For 8 point defects in crystals that contain magnesium, the defect formation energy and outward shift of the neighbours given in the table were obtained from SevenNet-l3i5 calculations performed with SevenNet 0.13.0.

| crystal | crystal structure | defect | defect formation energy (eV) | mean outward shift of neighbours (Å) |
|---|---|---|---|---|
| MgCd5S6 | P3m1 | Cd vacancy (site 5 of 5), cell of 47 atoms | 3.15 | -0.12 |
| MgZnO2 | R-3m | Mg-on-Zn antisite, cell of 64 atoms | -2.82 | -0.03 |
| RbMgF3 | P6_3/mmc | Rb vacancy (site 1 of 2), cell of 29 atoms | 5.41 | 0.04 |
| MgCd2Te2S | I-4m2 | Te-on-Cd antisite, cell of 30 atoms | 1.84 | 0.04 |
| MgCd2O3 | P-3m1 | Cd vacancy, cell of 23 atoms | 3.43 | 0.10 |
| LaMg2Te3F | P-6m2 | F vacancy, +1.6% biaxial strain in the (0001) plane, cell of 27 atoms | 4.89 | 0.16 |
| MgZnCd2S4 | Pm | Cd-on-Zn antisite, cell of 32 atoms | 0.23 | 0.17 |
| MgZn2Cd3O6 | P3m1 | Cd-on-Mg antisite, cell of 48 atoms | 3.12 | 0.17 |

The defect formation energy is highest for the Rb vacancy in RbMgF3 (5.41 eV) and lowest for the Mg-on-Zn antisite in MgZnO2 (-2.82 eV). The data do not reveal a clear dependence of the outward shift of the neighbours on the defect formation energy.